The values in the table were not taken from experiment but calculated with PBE in VASP: they gave the density and volume per atom of 10 crystals of space group Pn-3m. The mean atomic mass in the table was not a result of the calculations but followed directly from the formula.

```
crystal  mean atomic mass (u)  density (g/cm³)  volume per atom (Å³)
Ga2H                    46.82             5.30                  14.7
Ga2Cl3                  49.16             2.78                  29.3
TeS2                    63.91             3.32                  32.0
NiGe2                   67.98             5.14                  21.9
Fe2Sb                   77.82             3.96                  32.6
Y2Ga                    82.51             3.53                  38.9
SbBr2                   93.86             3.48                  44.8
KI2                     97.63             1.93                  84.1
Os2I                   169.12             9.41                  29.8
Au2Sb                  171.90             7.96                  35.9
```

Reading down the column, we found the largest volume per atom for KI2 (84.1 Å³) and the smallest volume per atom for Ga2H (14.7 Å³). When the crystals were compared by mean atomic mass and by volume per atom, a higher mean atomic mass was mostly matched by a larger volume per atom.

This did not hold for Os2I and Y2Ga. Although the mean atomic mass was higher for Os2I (169.12 u) than for Y2Ga (82.51 u), the volume per atom of Os2I (29.8 Å³) was smaller than that of Y2Ga (38.9 Å³). Another departure appeared when Au2Sb was compared with SbBr2. Although Au2Sb had a higher mean atomic mass (171.90 u versus 93.86 u), the volume per atom we obtained for it, 35.9 Å³, was smaller than that of SbBr2, which was 44.8 Å³.

Calculations with PBE usually overestimate volumes slightly, which leads to densities that are slightly too low.